This update covers 7 crystals that contain cadmium, with the volume per atom, density and minimum direct gap of each calculated with AM05+U in VASP 6.6.1.

| crystal | structure | volume per atom (Å³) | density (g/cm³) | minimum direct gap (eV) |
|---|---|---|---|---|
| Cd5Te3Se2 | I-4m2 | 32.1 | 5.699 | 0.506 |
| CdSe | zinc blende | 28.5 | 5.567 | 0.559 |
| Zn2Cd2SeS3 | P3m1 | 22.6 | 4.883 | 1.436 |
| Zn2CdSe3 | P3m1 | 23.9 | 5.551 | 1.026 |
| Zn3CdSe2S2 | P3m1 | 22.0 | 5.013 | 1.590 |
| Zn2CdS3 | P3m1 | 20.6 | 4.567 | 1.766 |
| Zn2CdTe3 | P3m1 | 29.9 | 5.787 | 1.058 |

On the whole, the volume per atom follows the density upward, although some crystals may not fit the trend. Compare Zn3CdSe2S2 with Zn2Cd2SeS3. The density is higher for Zn3CdSe2S2 (5.013 g/cm³ against 4.883 g/cm³), but the volume per atom of Zn3CdSe2S2 is smaller (22.0 Å³ against 22.6 Å³). Density is the mean atomic mass divided by the volume per atom. With the mass in u and the volume in Å³, multiplying by 1.6605 gives g/cm³. Averaged over the 3 crystals that contain sulfur, the volume per atom is 21.7 Å³. The other crystals average 28.6 Å³. The series Zn2CdS3 20.6 Å³, Zn2CdSe3 23.9 Å³, Zn2CdTe3 29.9 Å³ changes one element down a group, and the volume per atom goes up every time.